Here are 14 point defects in crystals that contain titanium with their outward shift of the neighbours and maximum shift of a host atom, all calculated with PET-MAD-S 1.6 in UPET.

| crystal | crystal structure | defect | mean outward shift of neighbours (Å) | max. shift of a host atom (Å) |
|---|---|---|---|---|
| Ti5Nb | P6/mmm | Ti-on-Nb antisite, cell of 36 atoms | 0.00 | 0.009 |
| Zr2Ti3N5 | C2/m | N vacancy (next to 2 Ti and 4 Zr), cell of 29 atoms | 0.01 | 0.040 |
| Ti3NbO8 | Cmmm | Ti vacancy (site 2 of 2), cell of 23 atoms | 0.14 | 0.189 |
| TiBe12 | I4/mmm | Be vacancy (10-fold site), cell of 25 atoms | -0.02 | 0.088 |
| Ti2TaRu3 | P4/mmm | Ta-on-Ti antisite, cell of 24 atoms | 0.01 | 0.022 |
| TiTaC | P3m1 | C vacancy, cell of 26 atoms | 0.05 | 0.087 |
| ZrTi3Si4 | Pm | Zr-on-Ti antisite (site 2 of 3), cell of 32 atoms | 0.05 | 0.072 |
| Ti2AlCu | Pmmm | Cu vacancy, cell of 31 atoms | 0.00 | 0.088 |
| Ti2NbMoN4 | P-3m1 | N vacancy (next to 3 Nb and 3 Ti), cell of 31 atoms | 0.04 | 0.135 |
| Hf2TiN3 | P-3m1 | N vacancy (site 1 of 4), cell of 47 atoms | 0.08 | 0.079 |
| Ti2CN | R-3m | N vacancy, cell of 31 atoms | 0.05 | 0.059 |
| Ti3Se4 | P6_3/m | Se vacancy (6-fold site), cell of 27 atoms | 0.02 | 0.082 |
| HfTi | Cm | Ti vacancy (site 1 of 3), cell of 35 atoms | -0.04 | 0.347 |
| Ti3Al8Mo | Imm2 | Ti vacancy (site 1 of 3), cell of 23 atoms | -0.02 | 0.168 |

Here the outward shift of the neighbours and the maximum shift of a host atom seem unrelated, at least in any way the table makes clear. Of all the crystals here, the Ti vacancy in HfTi comes out with the largest maximum shift of a host atom (0.347 Å), while the Ti-on-Nb antisite in Ti5Nb has the smallest (0.009 Å).